Using VASP 6.6.1 with r2SCAN, I obtained distance to the site's neighbours, maximum gap near the Fermi level and maximum atomic spin moment for 12 point defects in crystals that contain germanium. These are listed in the table.

```
crystal    crystal structure                      defect  mean distance to neighbours (Å)  max. gap near the Fermi level (eV)  max. spin moment of an atom (μB)
Mg2SiGeO6                 R3  In-doped, cell of 40 atoms                             2.11                                4.68                               0.1
Hf2SiGeO8                I-4  In-doped, cell of 24 atoms                             2.27                                4.66                               0.1
SiGeO4                    Cm                     16.7% B                             1.46                                4.47                               0.4
Al4GeO8                 C2/m  Cd-doped, cell of 26 atoms                             2.18                                3.49                               0.3
Si5GeN8                   Pm   C-doped, cell of 28 atoms                             1.81                                2.90                               0.4
HfGeO4                I4_1/a   N-doped, cell of 24 atoms                             1.82                                2.57                               0.6
Si2GeN4               P2_1/m   C-doped, cell of 28 atoms                             1.81                                2.43                               0.4
Si3Ge3N8                  C2  In-doped, cell of 28 atoms                             2.08                                2.39                               0.5
Sr3GeO5                P-43m  Bi-doped, cell of 36 atoms                             2.09                                1.45                               0.2
Ge2SiN4                I-42d   V-doped, cell of 28 atoms                             1.86                                1.26                               1.0
GeSn3O8                 Cmmm   V-doped, cell of 24 atoms                             1.96                                1.03                               1.0
Ge2SnN4                   Cc                    12.5% Fe                             1.96                                0.92                               3.7
```

Crystals with a larger maximum atomic spin moment mostly have a smaller maximum gap near the Fermi level. This does not hold for SiGeO4 with 16.7% B and Bi-doped Sr3GeO5. Although SiGeO4 with 16.7% B has the larger maximum atomic spin moment (0.4 μB against 0.2 μB), its maximum gap near the Fermi level of 4.47 eV is larger than that of Bi-doped Sr3GeO5, 1.45 eV.